The table lists gap between filled and empty levels, maximum shift of a host atom and outward shift of the neighbours for 10 point defects in crystals that contain aluminium, calculated with r2SCAN in VASP 6.6.1.

| crystal | crystal structure | defect | gap between filled and empty levels (eV) | max. shift of a host atom (Å) | mean outward shift of neighbours (Å) |
|---|---|---|---|---|---|
| Sc3AlIn2N6 | P4mm | In vacancy (site 2 of 2), cell of 47 atoms | 0.00 | 0.14 | 0.04 |
| Al2GaIn3N6 | Cm | In vacancy (site 3 of 3), cell of 23 atoms | 0.44 | 0.19 | 0.12 |
| AlGa3In4N8 | P3m1 | Al-on-Ga antisite (site 3 of 3), cell of 48 atoms | 0.55 | 0.06 | −0.06 |
| Al2O3 | R-3 | O vacancy, cell of 39 atoms | 4.48 | 0.15 | −0.03 |
| AlPS4 | I-4 | Al-on-P antisite, cell of 30 atoms | 0.49 | 0.40 | 0.13 |
| Al2GaSb3 | P3m1 | Sb-on-Ga antisite, cell of 24 atoms | 0.00 | 0.32 | 0.26 |
| GaAlAs2 | Cm | Al vacancy (site 1 of 3), cell of 23 atoms | 0.00 | 0.15 | −0.08 |
| Al3In2As5 | R3m | As-on-Al antisite (site 3 of 3), cell of 30 atoms | 0.64 | 0.18 | 0.14 |
| AlF3 | R-3c | F vacancy, cell of 31 atoms | 1.92 | 0.07 | −0.04 |
| AlGa2InSb4 | Cm | Ga-on-Al antisite, cell of 32 atoms | 0.16 | 0.01 | −0.01 |

Of all entries, the Sb-on-Ga antisite in Al2GaSb3 has the largest outward shift of the neighbours, at 0.26 Å, and the Al vacancy in GaAlAs2 the smallest, at −0.08 Å. Crystals whose outward shift of the neighbours is larger tend to have a larger maximum shift of a host atom as well. Compared with the Al vacancy in GaAlAs2, the Ga-on-Al antisite in AlGa2InSb4 has a larger outward shift of the neighbours (−0.01 Å, −0.08 Å) and still a smaller maximum shift of a host atom (0.01 Å, 0.15 Å).